## Density of states near the Fermi level and work function for a set of films that contain ruthenium

The table below lists the calculated density of states near the Fermi level and work function of 7 films that contain ruthenium, obtained with PW91 in SIESTA. These values were computed on structures relaxed beforehand with PBEsol.

```
crystal          crystal structure                     film  DOS within 0.2 eV of the Fermi level (states/eV per atom)  work function (eV)
Sr2HfRuO6(100)                I4/m                    8.4 Å                                                        0.2               4.054
CoNi2RuSi4(010)                  –  12 Å, Ru at the surface                                                        0.4               3.986
BaSrRuO4(100)                 I4mm                    7.8 Å                                                        0.6               2.563
TiGaNiRu(110)                 P4mm                    4.3 Å                                                        0.7               4.340
Al2CoRu(110)                P4/mmm                    8.2 Å                                                        0.9               4.631
TaNb2Ru9(0001)               P-3m1                   20.0 Å                                                        1.1               4.423
IrRu(11-20)                WC type                    5.4 Å                                                        1.6               4.530
```

At the top of the range stands Al2CoRu(110), with a work function of 4.631 eV. At the bottom stands BaSrRuO4(100), with 2.563 eV. Next, set work function against density of states near the Fermi level. On the whole, the crystals with a larger work function are those with a higher density of states near the Fermi level. Compare Sr2HfRuO6(100) with BaSrRuO4(100). With 4.054 eV against 2.563 eV, Sr2HfRuO6(100) has the larger work function, and still its density of states near the Fermi level is lower: 0.2 states/eV per atom against 0.6 states/eV per atom.